**A look at effective hole mass, band gap and volume per atom in crystals that contain hafnium**

Here are 14 crystals that contain hafnium, with their effective hole mass, band gap and volume per atom as calculated with PBE using VASP 6.6.1. Of all the numbers in the table, only the mean atomic mass is fixed by the formula instead of calculated.

```
crystal               mean atomic mass (u)  hole mass (mₑ)  band gap (eV)  volume per atom (Å³)
HfTiO4 (P2_12_12)                    48.39            2.10           2.61                 11.45
HfGeO4 (Pmn2_1)                      52.52            1.80           1.86                 11.22
HfGeO4 (Pmmm)                        52.52            2.03           1.00                 11.40
MgHf2ZnO6 (Pmc2_1)                   54.27            1.10           3.54                 11.46
ScHf2TaO8 (I-4)                      59.24            1.74           3.69                 11.17
BaCaHf2O6 (P4mm)                     63.04            1.77           3.44                 14.47
CsYHf2O6 (P4/mmm)                    67.48            1.62           2.92                 14.13
Ba2Hf2H3N3 (P-4m2)                   67.67            0.67           1.36                 15.21
Hf2Ga2InN5 (R-3m)                    68.13            0.47           0.57                 12.49
HfTi2Pb3O9 (P4mm)                    69.32            0.59           1.77                 14.08
Zr2HfSnPb4O12 (I4mm)                 75.02            0.78           2.29                 14.65
ZrHfPb2O6 (Amm2)                     78.01            0.61           2.69                 14.78
Hf3N4 (Fd-3m)                        84.50            0.65           0.93                 13.30
Hf2AsBrO2 (P2_1)                     90.63            0.61           1.17                 16.75
```

Looking at effective hole mass alone, HfTiO4 leads with 2.10 mₑ, and Hf2Ga2InN5 trails with 0.47 mₑ. Where the effective hole mass is larger, the mean atomic mass is mostly lower. Not every pair fits. With an effective hole mass of 0.65 mₑ, Hf3N4 is ahead of Hf2Ga2InN5 at 0.47 mₑ, but its mean atomic mass of 84.50 u is higher than the 68.13 u of Hf2Ga2InN5. Calculations with PBE generally underestimate band gaps compared with measurement.